### Maximum zone-centre phonon frequency without LO shift, shear modulus and minimum optical phonon frequency for a set of crystals of four elements

The table below gives calculated values of the maximum zone-centre phonon frequency without LO shift, shear modulus and minimum optical phonon frequency for 8 crystals of four elements. All calculations used PBEsol as implemented in ABINIT 10.8.3.

| crystal | max. phonon at Γ, no LO shift (cm⁻¹) | shear modulus (GPa) | min. optical phonon at Γ (cm⁻¹) |
|---|---|---|---|
| ScAlGa2N4 (Cmmm) | 683.12 | 152.49 | 141.1 |
| Al2GaPN2 (Cm) | 676.12 | 79.56 | 154.2 |
| ScGa2InO6 (P-3m1) | 668.38 | 80.71 | 95.6 |
| Sc2AlInN4 (C2/m) | 651.40 | 130.61 | 150.0 |
| Al2BAs2P (P3m1) | 629.78 | 51.85 | 76.9 |
| YScInN3 (I4mm) | 578.30 | 109.93 | 106.4 |
| Al2GaSbP2 (Cm) | 435.68 | 40.45 | 72.8 |
| AlGaSbP (Pmm2) | 396.83 | 37.40 | 75.2 |

Across the table, maximum zone-centre phonon frequency without LO shift and shear modulus broadly rise together. Exceptions do occur. Al2GaPN2 has a higher maximum zone-centre phonon frequency without LO shift than Sc2AlInN4 (676.12 cm⁻¹ against 651.40 cm⁻¹), yet its shear modulus is lower (79.56 GPa against 130.61 GPa). The 4 crystals that contain phosphorus have a mean shear modulus of 52.31 GPa, compared with 118.44 GPa for the rest. Similar maximum zone-centre phonon frequencies without LO shift do not guarantee similar shear moduli: ScAlGa2N4 and Al2GaPN2 have maximum zone-centre phonon frequencies without LO shift of 683.12 cm⁻¹ and 676.12 cm⁻¹ but shear moduli of 152.49 GPa and 79.56 GPa.